The 10 crystals that contain barium in the table come with their density, density of states near the Fermi level and mean nearest-neighbour distance. These are r2SCAN+rVV10 results from the unnamed code. Note on the mass column: these values come from the formulas, not from the calculations.

```
crystal            density (g/cm³)  DOS within 0.2 eV of the Fermi level (states/eV per atom)  mean atomic mass (u)  mean nearest-neighbour distance (Å)
Ba3Cu (Cmmm)                 3.797                                                      1.414                 118.9                                 3.19
Ba3Co (Cmmm)                 4.306                                                      0.929                 117.7                                 2.98
Ba3Ni (Cmmm)                 4.109                                                      0.745                 117.7                                 3.05
BaFe2As2 (I4/mmm)            6.902                                                      0.597                  79.8                                 2.51
BaNi3O4 (Cmmm)               5.472                                                      0.440                  47.2                                 1.97
BaEuSi4 (P-3m1)              4.844                                                      0.408                  66.9                                 2.65
Ba2TaRuO6 (Fm-3m)            8.212                                                      0.331                  65.3                                 2.17
Ba2TiTaO6 (Fm-3m)            7.561                                                      0.228                  59.9                                 2.18
BaCaSi4 (P-3m1)              3.475                                                      0.224                  48.3                                 2.66
Ba2VInO6 (P4/mmm)            6.606                                                      0.076                  53.6                                 2.13
```

Ba3Cu has the highest density of states near the Fermi level here (1.414 states/eV per atom). Ba2VInO6 has the lowest (0.076 states/eV per atom). Crystals with a higher mean atomic mass mostly have a higher density of states near the Fermi level as well.

Ba2TiTaO6 breaks the pattern when set beside BaNi3O4. Its mean atomic mass is higher (59.9 u against 47.2 u). Its density of states near the Fermi level, however, is lower (0.228 states/eV per atom against 0.440 states/eV per atom). Compare Ba3Cu and Ba3Ni. The mean atomic mass is almost equal (118.9 u and 117.7 u). The density of states near the Fermi level is clearly different (1.414 states/eV per atom and 0.745 states/eV per atom). The 4 crystals that contain oxygen have a mean density of states near the Fermi level of 0.269 states/eV per atom. The others average 0.720 states/eV per atom.